## Data on crystals of three elements: band gaps

The table below gives the band gaps of 10 crystals of three elements, calculated with HSE06 in VASP. The geometries were taken from an earlier relaxation with PBE. The mean atomic mass is not a calculated result but follows from the formula.

| crystal | structure | mean atomic mass (u) | band gap (eV) |
|---|---|---|---|
| Sc3SnB | Pm-3m | 53 | 0.000 |
| CsAg3O2 | P-3m1 | 81 | 2.545 |
| CdPb4Se5 | I-4m2 | 134 | 1.303 |
| Ga2InN3 | P6_3mc | 49 | 1.565 |
| Pb4Te3Se | R-3m | 161 | 1.140 |
| SiCO4 | P-6m2 | 17 | 7.402 |
| Na2BrF | P4/mmm | 36 | 5.920 |
| Hg2TeS | P4/mmm | 140 | 0.000 |
| Mg2AsI | R3m | 63 | 1.409 |
| HfTiO4 | I4_1/a | 48 | 4.813 |

Averaged over the 3 crystals that contain oxygen, the band gap is 4.920 eV. For the others the mean is 1.620 eV. Where the mean atomic mass is higher, the band gap is generally smaller. One departure from the tendency involves CdPb4Se5 and Sc3SnB. Although CdPb4Se5 has the higher mean atomic mass of the two, at 134 u against 53 u, its band gap of 1.303 eV is larger than the 0.000 eV of Sc3SnB.